For 15 crystals of space group Cm, the band gaps were calculated with PBE+D3, using CP2K 2026.2, and are collected in the following table. Structural relaxation had been carried out beforehand with PBE+D3(BJ). The column with the mean atomic mass is given by the formula alone and is not a calculated result.

| crystal | mean atomic mass (u) | band gap (eV) |
|---|---|---|
| In2TeSe | 109 | 0.20 |
| GaSbTeSe2 | 95 | 0.00 |
| BiSb3Se5S | 100 | 0.29 |
| Ga4Te3Se3 | 90 | 0.00 |
| AlB5P2N4 | 17 | 0.80 |
| BiSb3Te3Se2S | 115 | 0.00 |
| Bi3SbTe6 | 151 | 0.15 |
| BiSb3Te6 | 134 | 0.00 |
| GaB5P2N4 | 20 | 0.87 |
| Ga2Sb4Te3Se6 | 99 | 0.00 |
| Ga4Te3S3 | 76 | 0.00 |
| In2Sb2Te3Se3 | 109 | 0.19 |
| InB5P2N4 | 24 | 0.00 |
| In6Te2Se3S | 101 | 0.33 |
| BiSb3TeSe4S | 105 | 0.23 |

When the crystals are compared by mean atomic mass and by band gap, no clear connection between the two is found. For the 3 crystals that contain boron, the mean band gap is 0.56 eV. For the remaining ones, it is 0.12 eV. When one element is exchanged for heavier members of the same group, as in AlB5P2N4 0.80 eV, GaB5P2N4 0.87 eV, InB5P2N4 0.00 eV, the band gap does not rise or fall throughout.